Calculated values (r2SCAN, GPAW) of the density and lattice parameter a are tabulated for 11 crystals of space group R-3m that contain tellurium.

\begin{tabular}{lrr}
\hline
crystal & density (g/cm³) & a (Å) \\
\hline
Ag4TeS & 7.31 & 4.50 \\
ZnCdTe2 & 7.01 & 4.16 \\
Hg2TeS & 9.41 & 4.09 \\
MgZnTe2 & 5.73 & 4.12 \\
Sn2TeSe & 6.24 & 4.38 \\
Pb2TeSe & 8.08 & 4.49 \\
Ga2TeS & 5.83 & 3.92 \\
MgTe2 & 4.70 & 4.53 \\
ZnSnTe2 & 6.66 & 4.25 \\
Zn2TeSe & 6.65 & 3.88 \\
HgPbTe2 & 8.78 & 4.48 \\
\hline
\end{tabular}

The density ranges from 4.70 g/cm³ for MgTe2 to 9.41 g/cm³ for Hg2TeS. The lattice parameter a is of no clear help in judging the density for these crystals.